# Comparison of lattice parameter a and formation energy across crystals of space group P4/mbm that contain oxygen

The values of lattice parameter a and formation energy shown here for 9 crystals of space group P4/mbm that contain oxygen come from SevenNet-l3i5 calculations carried out in SevenNet 0.13.0. The mean atomic mass depends only on the formula, so it is not an outcome of the calculations.

```
crystal	mean atomic mass (u)	a (Å)	formation energy (eV/atom)
LiNbO3	29.57	5.4623	-2.37
Sr2HfSnO6	56.84	5.7757	-2.81
La2ScAlO6	44.58	5.5827	-3.38
SrHfO3	62.82	5.7844	-3.39
Sr2ZrSnO6	48.12	5.8072	-2.73
Sr2TiSnO6	43.78	5.6531	-2.68
Sr2TaGaO6	52.19	5.5861	-2.74
SrTiO3	36.70	5.5772	-3.14
LiTaO3	47.18	5.4353	-2.62
```

Of all the entries, Sr2ZrSnO6 comes out with the largest lattice parameter a (5.8072 Å) and LiTaO3 with the smallest lattice parameter a (5.4353 Å). Crystals with a larger lattice parameter a mostly show a higher mean atomic mass as well, with some exceptions.

Comparing Sr2ZrSnO6 and Sr2HfSnO6 shows an exception. The lattice parameter a is larger for Sr2ZrSnO6 (5.8072 Å) than for Sr2HfSnO6 (5.7757 Å). The mean atomic mass, however, is lower for Sr2ZrSnO6 (48.12 u) than for Sr2HfSnO6 (56.84 u). Likewise, Sr2TiSnO6 and LiTaO3 do not follow the trend. The lattice parameter a of Sr2TiSnO6 is larger, at 5.6531 Å against 5.4353 Å for LiTaO3, yet the mean atomic mass of Sr2TiSnO6, 43.78 u, is lower than that of LiTaO3, 47.18 u. The lattice parameter a of Sr2TaGaO6 and of SrTiO3 is nearly identical, at 5.5861 Å and 5.5772 Å, yet the mean atomic mass is 52.19 u for Sr2TaGaO6 and 36.70 u for SrTiO3. The series Sr2TiSnO6 5.6531 Å, Sr2ZrSnO6 5.8072 Å, Sr2HfSnO6 5.7757 Å changes a single element down a group, but the lattice parameter a does not move in one direction along it. The mean lattice parameter a is 5.6973 Å for the 6 crystals that contain strontium and 5.4934 Å for all the others.